# Volume per atom, elastic constant C12, density and elastic constant C33 for a set of crystals of space group R3m that contain germanium

The table below lists the volume per atom, elastic constant C12, density and elastic constant C33 of 10 crystals of space group R3m that contain germanium, calculated with PBEsol in the unnamed plane-wave code.

| crystal | volume per atom (Å³) | C12 (GPa) | density (g/cm³) | C33 (GPa) |
|---|---|---|---|---|
| GeSnSeS | 22.8 | 25.44 | 5.50 | 58.2 |
| Si3Ge2Sn3 | 25.9 | 40.55 | 4.69 | 128.6 |
| Cu3AgGe4P4S4 | 19.1 | 66.12 | 4.57 | 158.9 |
| CuGePS | 18.4 | 66.81 | 4.49 | 178.2 |
| Ti2Pt2SiGe | 16.9 | 127.79 | 9.58 | 294.1 |
| ZnGeN2 | 11.5 | 116.85 | 5.99 | 317.6 |
| Si3GeSnC3 | 13.8 | 69.15 | 4.68 | 321.1 |
| V2Ru3Ge2 | 14.3 | 178.13 | 9.15 | 351.7 |
| Ge2SnN4 | 11.1 | 125.09 | 6.86 | 430.8 |
| Si8GeSnC10 | 11.0 | 107.84 | 4.04 | 506.2 |

Among these crystals, Si8GeSnC10 has the highest elastic constant C33, at 506.2 GPa, and GeSnSeS the lowest, at 58.2 GPa. In general, the elastic constant C33 tends to be lower where the volume per atom is larger, though not in every case. Not every pair follows the pattern. For V2Ru3Ge2 and ZnGeN2, the volumes per atom are 14.3 Å³ and 11.5 Å³, so V2Ru3Ge2 has the larger volume per atom, yet the elastic constants C33 are 351.7 GPa and 317.6 GPa, and the elastic constant C33 of V2Ru3Ge2 is the higher one. The 3 crystals that contain sulfur have a mean elastic constant C33 of 131.8 GPa, and the others one of 335.7 GPa.